Calculations with PBEsol in GPAW 26.7.0 provide the density of states near the Fermi level and defect formation energy of 10 tantalum vacancies, which are given in the table below.

| crystal | crystal structure | defect | DOS within 0.4 eV of the Fermi level (states/eV per atom) | defect formation energy (eV) |
|---|---|---|---|---|
| TaS2 | – | Ta vacancy, sheet, cell of 35 atoms | 0.37 | 6.2 |
| HfTa2C3 | P-3m1 | Ta vacancy (site 1 of 3), cell of 47 atoms | 0.28 | 6.0 |
| HfTa4C5 | C2/m | Ta vacancy (site 2 of 2), cell of 29 atoms | 0.25 | 5.1 |
| TiTaAlC | P-3m1 | Ta vacancy, cell of 31 atoms | 0.38 | 4.2 |
| TaNbC2 | P4/mmm | Ta vacancy, cell of 31 atoms | 0.32 | 5.0 |
| TaNbCN | Amm2 | Ta vacancy (site 1 of 3), cell of 23 atoms | 0.35 | 2.9 |
| Ta2C | CdI2 type | Ta vacancy, −1.5% biaxial strain in the (0001) plane, cell of 26 atoms | 0.39 | 4.4 |
| TaSnS2 | P6_3/mmc | Ta vacancy, cell of 31 atoms | 0.41 | 5.1 |
| ZrTa2C3 | P2/m | Ta vacancy (site 1 of 3), cell of 23 atoms | 0.24 | 6.0 |
| TaN | P-62m | Ta vacancy (6-fold site), cell of 35 atoms | 0.20 | 4.1 |

In this table, the defect formation energy and the density of states near the Fermi level show no clear relation.

The defects are neutral, and their energies refer to atoms exchanged with the pure elements.